Crystals of space group P-4m2: band gaps

Here are band gaps for 12 crystals of space group P-4m2. None of these are measured. They were calculated with PBE0 in PySCF. The atomic positions and cells were first relaxed with PBEsol. The mean atomic mass is not a calculated result. It follows from the formula.

| crystal | band gap (eV) | mean atomic mass (u) |
|---|---|---|
| Hg2TeSe | 0.00 | 151.94 |
| Hg2SeS | 0.00 | 128.05 |
| Cd2TeSe | 1.83 | 107.85 |
| In2SbAs | 0.00 | 106.58 |
| Ga2SbP | 1.45 | 73.05 |
| Al4Sb3As | 2.19 | 68.52 |
| B2SbAs | 2.12 | 54.58 |
| GaInN2 | 1.99 | 53.14 |
| Al2SbP | 1.87 | 51.67 |
| Si3Ge | 1.64 | 39.22 |
| InBN2 | 2.76 | 38.41 |
| Al4AsP3 | 2.84 | 34.47 |

Compare band gap and mean atomic mass. In most cases, the crystal with the larger band gap has the lower mean atomic mass. Compare Al4Sb3As with Si3Ge. Al4Sb3As has the larger band gap: 2.19 eV against 1.64 eV. Its mean atomic mass is higher, though: 68.52 u against 39.22 u.